Computed maximum atomic spin moment, band gap and mean nearest-neighbour distance of crystals that contain calcium

Using VASP with r2SCAN, the maximum atomic spin moment, band gap and mean nearest-neighbour distance were calculated for 7 crystals that contain calcium, and the table below presents them side by side. Unlike the other columns, the mean atomic mass is not computed from the calculations. It is fixed by the formula alone.

| crystal | structure | max. spin moment of an atom (μB) | mean atomic mass (u) | band gap (eV) | mean nearest-neighbour distance (Å) |
|---|---|---|---|---|---|
| CaMn2Se3 | P-3m1 | 4.489 | 64.5 | 0.68 | 2.77 |
| CaRuO3 | I4/mcm | 1.438 | 37.8 | 0.00 | 2.06 |
| Ca2LuRuO6 | C2/m | 2.086 | 45.2 | 0.84 | 2.05 |
| Ca3HfCrO7 | I4mm | 1.995 | 38.6 | 0.00 | 2.05 |
| Ca2NiN2 | I4/mmm | 1.073 | 33.4 | 0.90 | 2.03 |
| CaMnO3 | Pnma | 2.784 | 28.6 | 0.88 | 1.98 |
| CaMn2O4 | I4_1/a | 3.677 | 30.6 | 1.74 | 1.94 |

Although CaRuO3 and Ca2LuRuO6 hardly differ in mean nearest-neighbour distance (2.06 Å and 2.05 Å), they are clearly apart in band gap, the values being 0.00 eV for CaRuO3 and 0.84 eV for Ca2LuRuO6. As a tendency, the crystals whose mean nearest-neighbour distance is larger show a smaller band gap, even if a few do not fit. A counterexample is provided by CaMn2Se3, whose mean nearest-neighbour distance of 2.77 Å is larger than the 2.05 Å of Ca3HfCrO7, while its band gap (0.68 eV) is nevertheless larger than the 0.00 eV of Ca3HfCrO7. Among the crystals in the table, 3 contain manganese. Their mean band gap is 1.10 eV, whereas the mean for the others is 0.43 eV.